This table contains minimum direct gaps of 8 crystals that contain magnesium. The values come from r2SCAN0 calculations run in VASP. The geometries were taken from a previous relaxation with LDA. Mean atomic mass is given for reference and is fixed by the formula of each crystal.

| crystal | structure | mean atomic mass (u) | minimum direct gap (eV) |
|---|---|---|---|
| Mg2ZrGeO6 | R3 | 30.8 | 7.200 |
| MgCdSe2 | R3m | 73.7 | 3.449 |
| MgPbSe2 | R3m | 97.4 | 3.047 |
| MgHgSe2 | R3m | 95.7 | 2.092 |
| Mg2TiGeO6 | R3 | 26.5 | 6.332 |
| Mg2HfGeO6 | R3 | 39.6 | 7.295 |
| Mg2GeSnO6 | R3 | 33.6 | 6.527 |
| MgZnSe2 | R3m | 61.9 | 3.967 |

Crystals with a larger minimum direct gap tend to have a lower mean atomic mass. The tendency does not hold for Mg2HfGeO6 compared with Mg2TiGeO6. With minimum direct gap values of 7.295 eV and 6.332 eV, their mean atomic masses are 39.6 u and 26.5 u, so the mean atomic mass of Mg2HfGeO6 is higher.